Calculated lattice parameter a and density of states near the Fermi level of crystals of space group I4/mmm that contain ruthenium

The lattice parameter a and density of states near the Fermi level listed here for 9 crystals of space group I4/mmm that contain ruthenium are calculated values. We obtained them with AM05 in VASP.

| crystal | a (Å) | DOS within 0.2 eV of the Fermi level (states/eV per atom) |
|---|---|---|
| ThGa2Ru2 | 4.3908 | 0.4 |
| ThRu2Ge2 | 4.2453 | 0.5 |
| ThRu2Si2 | 4.1719 | 0.5 |
| ThRu2Sn2 | 4.4759 | 0.5 |
| ThRu2Pb2 | 4.5344 | 0.5 |
| Ta2PtRu | 4.0289 | 0.7 |
| Ta2CuRu | 3.9720 | 0.7 |
| Ti3Ru4 | 3.0356 | 1.0 |
| AgRu3 | 3.7664 | 1.3 |

The largest lattice parameter a here is that of ThRu2Pb2, 4.5344 Å, and the smallest is that of Ti3Ru4, 3.0356 Å. As a rule, the density of states near the Fermi level is lower where the lattice parameter a is larger. This is a tendency, not a strict law.

Compare ThRu2Pb2 with ThGa2Ru2. Although ThRu2Pb2 has the larger lattice parameter a (4.5344 Å, against 4.3908 Å), its density of states near the Fermi level of 0.5 states/eV per atom is higher than the 0.4 states/eV per atom of ThGa2Ru2. Moving one element down a group of the periodic table while keeping the rest fixed gives ThRu2Si2 4.1719 Å, ThRu2Ge2 4.2453 Å, ThRu2Sn2 4.4759 Å, ThRu2Pb2 4.5344 Å. The lattice parameter a grows at every step.